### Calculated minimum direct gap and volume per atom for crystals of four elements

What follows is a table of 6 crystals of four elements, each given with its minimum direct gap and volume per atom. None of these figures was measured: they come from calculations with PBE+U, carried out in SIESTA 5.4.2.

<table>
<tr><th>crystal</th><th>minimum direct gap (eV)</th><th>volume per atom (Å³)</th></tr>
<tr><td>Li2PdP2O7 (Imma)</td><td>0.89</td><td>12.902</td></tr>
<tr><td>Li2PtP2O7 (Imma)</td><td>0.95</td><td>12.944</td></tr>
<tr><td>Ge2SnS2O4 (P1)</td><td>1.43</td><td>18.335</td></tr>
<tr><td>Ti2SnPbO6 (Fm-3m)</td><td>1.84</td><td>12.675</td></tr>
<tr><td>Li2NiP2O7 (Imma)</td><td>1.94</td><td>12.262</td></tr>
<tr><td>Li2TaNbO6 (R3)</td><td>3.42</td><td>10.925</td></tr>
</table>

The largest volume per atom in the table belongs to Ge2SnS2O4 (18.335 Å³), the smallest to Li2TaNbO6 (10.925 Å³). As a rule, though not without exceptions, the minimum direct gap falls as the volume per atom rises. The trend fails for Ge2SnS2O4 against Li2PdP2O7: Ge2SnS2O4 leads in volume per atom (18.335 Å³ against 12.902 Å³), but its minimum direct gap is larger (1.43 eV against 0.89 eV). The volume per atom increases without interruption in the series Li2NiP2O7 12.262 Å³, Li2PdP2O7 12.902 Å³, Li2PtP2O7 12.944 Å³, in which one element descends through its group.

Whether all of these crystals can be prepared is not something these calculations can settle, and several of them have so far existed only in theory.